Volume per atom and density of selected crystals of the NiAs type

Calculation setup: PBE, code VASP. The table gives volume per atom and density for 17 crystals of the NiAs type. Mean atomic mass comes from the formula alone, not from the calculations.

```
crystal	mean atomic mass (u)	volume per atom (Å³)	density (g/cm³)
CsSe	106	48.18	3.65
BiTe	168	35.39	7.90
CdTe	120	29.17	6.83
CaSe	60	26.91	3.67
AuSn	158	23.69	11.06
WSn	151	22.15	11.34
PdTe	117	22.02	8.82
WSb	153	21.84	11.62
KF	29	20.14	2.40
IrSn	155	19.92	12.96
NiTe	93	18.55	8.34
TeO	72	18.08	6.59
TaSi	105	16.04	10.82
CdH	57	13.55	6.95
BeMo	52	12.28	7.10
MnO	35	10.87	5.42
AlC	19	9.73	3.33
```

The highest density in the table belongs to IrSn (12.96 g/cm³), the lowest to KF (2.40 g/cm³). Sorting by mean atomic mass roughly sorts by density as well, with a higher mean atomic mass usually meaning a higher density.

CsSe and BeMo do not fit the tendency. The mean atomic mass of CsSe is higher (106 u against 52 u), while its density is lower (3.65 g/cm³ against 7.10 g/cm³). Why is CsSe less dense than BeMo with heavier atoms? The volume per atom is 48.18 Å³ for CsSe and 12.28 Å³ for BeMo, and density is mean atomic mass over that volume. The volume term wins. BiTe and WSn are another exception: BiTe has the higher mean atomic mass (168 u against 151 u), yet its density is lower (7.90 g/cm³ against 11.34 g/cm³). Although the atoms of BiTe are heavier than those of WSn, they occupy more space (35.39 Å³ per atom against 22.15 Å³). Since density is mean atomic mass divided by volume per atom, the larger volume gives BiTe the lower density. For the 3 entries that contain tin, the average density comes to 11.79 g/cm³, and for the remainder to 6.67 g/cm³.